# Volume per atom, density of states near the Fermi level and density of crystals of space group P6_3/mmc

The following table gives the volume per atom, density of states near the Fermi level and density of 14 crystals of space group P6_3/mmc. The values are results of r2SCAN+rVV10 calculations carried out in VASP.

```
crystal  volume per atom (Å³)  DOS within 0.2 eV of the Fermi level (states/eV per atom)  density (g/cm³)
LiB                      10.8                                                       0.14              1.4
VS2                      17.7                                                       0.15              3.6
MgB                      13.1                                                       0.22              2.2
LiAuSn                   19.1                                                       0.26              9.4
Hf2AlN                   15.5                                                       0.33             10.7
Al                       15.8                                                       0.36              2.8
Pt2Si                    14.9                                                       0.37             15.6
Ti2AlN                   13.0                                                       0.44              4.4
NiSe2                    19.0                                                       0.55              6.3
Se2C                     16.5                                                       0.59              5.7
ReTe2                    26.4                                                       0.71              9.3
RuSe2                    20.5                                                       0.85              7.0
NbS2                     19.7                                                       0.89              4.4
NbSe2                    22.5                                                       0.93              6.2
```

NbSe2 shows the highest density of states near the Fermi level in the table (0.93 states/eV per atom), LiB the lowest (0.14 states/eV per atom). On the whole, the volume per atom is larger where the density of states near the Fermi level is higher. The tendency fails for Ti2AlN relative to VS2: the density of states near the Fermi level is higher for Ti2AlN (0.44 states/eV per atom, as against 0.15 states/eV per atom), whereas the volume per atom is smaller (13.0 Å³, as against 17.7 Å³). A mean density of states near the Fermi level of 0.73 states/eV per atom is found for the 4 crystals that contain selenium, and of 0.39 states/eV per atom for the rest.